Maximum gap near the Fermi level and maximum atomic spin moment of point defects in crystals that contain nitrogen: calculated values

This exercise uses calculated data for 17 point defects in crystals that contain nitrogen. The table gives maximum gap near the Fermi level and maximum atomic spin moment, obtained with HSE06@PBE in GPAW. The crystal structures were relaxed beforehand with PBE.

| crystal | crystal structure | defect | max. gap near the Fermi level (eV) | max. spin moment of an atom (μB) |
|---|---|---|---|---|
| Al3Ga2InN6 | Cm | Al vacancy (site 1 of 3), cell of 35 atoms | 1.125 | 0.228 |
| GaN | wurtzite | N interstitial, +3.6% biaxial strain in the (0001) plane, cell of 37 atoms | 1.518 | 0.215 |
| Al5GaN6 | Cm | 5.56% C | 3.030 | 0.178 |
| SiGeN2O | Cm | Ge vacancy, cell of 29 atoms | 2.479 | 0.385 |
| Zr3N2O3 | Cmc2_1 | 12.5% C | 2.244 | 0.185 |
| AgNO3 | R3c | N vacancy, cell of 39 atoms | 2.159 | 0.229 |
| Si2N2O | Cmc2_1 | Cl-doped, cell of 30 atoms | 4.374 | 0.166 |
| Si2GeN4 | I-42d | O-doped, cell of 28 atoms | 1.666 | 0.218 |
| B4PN3 | Cm | O-doped, cell of 32 atoms | 1.146 | 0.136 |
| AlGa5N6 | Cm | Ga vacancy (site 4 of 5), cell of 35 atoms | 1.314 | 0.229 |
| Al2InN3 | Cm | Al vacancy (site 2 of 4), cell of 35 atoms | 1.020 | 0.231 |
| Al3GaB2N6 | Cm | Al interstitial, cell of 37 atoms | 1.422 | 0.076 |
| MgSiN2 | R3m | O-doped, cell of 28 atoms | 1.052 | 0.196 |
| Si3N4 | P6_3/m | 12.5% C | 2.652 | 0.223 |
| AlGaInN3 | P3m1 | N interstitial, cell of 37 atoms | 1.642 | 0.224 |
| AlGaB4N6 | P3m1 | Pb-doped, cell of 48 atoms | 1.423 | 0.169 |
| BN | wurtzite | N vacancy, cell of 47 atoms | 3.635 | 0.154 |

Does the maximum atomic spin moment follow the maximum gap near the Fermi level? For these crystals, no clear pattern emerges. Split the table into two groups. The 4 crystals that contain boron have a mean maximum atomic spin moment of 0.134 μB. The others have a mean of 0.224 μB. Of all the crystals, the Ge vacancy in SiGeN2O has the largest maximum atomic spin moment, with 0.385 μB. At the other end stands the Al interstitial in Al3GaB2N6, with 0.076 μB.